# Data brief on crystals that contain boron: band gap and effective electron mass

This brief covers 7 crystals that contain boron. The band gap and effective electron mass in the table come from my PBEsol calculations in Quantum ESPRESSO. Unlike the other columns, the mean atomic mass follows from the formula alone.

```
crystal         band gap (eV)  electron mass (mₑ)  mean atomic mass (u)
AlB2N3 (Imm2)            2.88                0.40                 15.10
GaBSO2 (Ima2)            1.56                0.36                 28.92
ScInBN3 (P3m1)           1.14                0.38                 35.43
B3AsP2 (I-4m2)           0.97                0.32                 28.22
Ga3BP4 (R3m)             0.74                0.25                 42.98
B3SbAsP (Imm2)           0.45                0.33                 43.35
Al3BAs2P2 (Pm)           0.44                0.36                 37.94
```

For band gap, the range runs from 0.44 eV for Al3BAs2P2 up to 2.88 eV for AlB2N3. Crystals with a larger band gap mostly have a lower mean atomic mass, though not in every case. I note an exception in GaBSO2 and B3AsP2. The band gap is 1.56 eV for GaBSO2 and 0.97 eV for B3AsP2, and the mean atomic mass is 28.92 u and 28.22 u, so the mean atomic mass of GaBSO2 is higher.

Whether each crystal here can actually be made is beyond what these calculations show. Some exist only on paper.